### Ionisation energy and band gap of films with (010) faces

The table below lists the ionisation energy and band gap of 6 films with (010) faces, all calculated with r2SCAN+D3(BJ) in GPAW 26.7.0. All calculations start from structures that were relaxed with PBE in a previous step.

```
crystal        crystal structure                    film  ionisation energy (eV)  band gap (eV)
AlGa2As3(010)               Imm2                  18.3 Å                    5.38            1.3
AlGaTlP3(010)               Imm2                   8.0 Å                    5.41            1.4
Cd4Te3Se(010)                 Cm                   9.2 Å                    5.77            1.9
Ga2Se3(010)                   Cc                   6.0 Å                    5.88            1.8
Ca2BrF3(010)                   –  8 Å, Br at the surface                    6.26            2.8
CaF2(010)                      –   8 Å, F at the surface                    8.38            6.4
```

There is a general tendency in the table for the ionisation energy to increase as the band gap increases. You can see an exception in Cd4Te3Se(010) and Ga2Se3(010): Cd4Te3Se(010) has the larger band gap of the two, 1.9 eV compared with 1.8 eV, and still its ionisation energy (5.77 eV) is lower than that of Ga2Se3(010) (5.88 eV). The ionisation energy is highest for CaF2(010), at 8.38 eV, and lowest for AlGa2As3(010), at 5.38 eV.